Calculated values (SevenNet-0, SevenNet 0.13.0) of the density, minimum optical phonon frequency and maximum zone-centre phonon frequency without LO shift are tabulated for 15 crystals of three elements.

| crystal | structure | density (g/cm³) | min. optical phonon at Γ (cm⁻¹) | max. phonon at Γ, no LO shift (cm⁻¹) |
|---|---|---|---|---|
| TiCO4 | Cmmm | 4.1 | -1072 | 1003.8 |
| VBO4 | Cmmm | 4.1 | -618 | 937.8 |
| Ta2CO | P-6m2 | 14.3 | -268 | 468.0 |
| NdRuO3 | cubic perovskite | 7.8 | -256 | 682.7 |
| GeC2O6 | C222 | 3.3 | -224 | 1126.4 |
| ZrNbN2 | P4/mmm | 7.5 | -216 | 366.9 |
| WMoO6 | Pmm2 | 5.4 | -189 | 845.1 |
| ScAuF4 | R-3m | 6.3 | 49 | 459.5 |
| ZnSnO2 | P3m1 | 5.5 | 52 | 442.6 |
| Si5Sn2Pb | P-42m | 4.6 | 55 | 393.2 |
| Ta2Si3Ge | Amm2 | 9.2 | 79 | 251.4 |
| Ni2BiSb | P-6m2 | 10.0 | 82 | 203.4 |
| Sc3In2N5 | Immm | 6.0 | 111 | 533.7 |
| YCuO2 | R-3m | 4.9 | 118 | 688.9 |
| TiNi2B | Heusler | 7.3 | 140 | 264.6 |

As a rule, the maximum zone-centre phonon frequency without LO shift falls as the density rises in this table. Ta2CO and TiNi2B run against this. Ta2CO has the higher density (14.3 g/cm³ against 7.3 g/cm³), but its maximum zone-centre phonon frequency without LO shift, 468.0 cm⁻¹, is higher than the 264.6 cm⁻¹ of TiNi2B. A mean maximum zone-centre phonon frequency without LO shift of 774.4 cm⁻¹ is found for the 8 crystals that contain oxygen, against 353.2 cm⁻¹ for the rest. The maximum zone-centre phonon frequency without LO shift of GeC2O6, 1126.4 cm⁻¹, is the highest maximum zone-centre phonon frequency without LO shift in the table. At the other end stands Ni2BiSb with 203.4 cm⁻¹. In the phonon table, imaginary frequencies are listed as negative values. A negative frequency indicates that the structure is not stable in the form computed.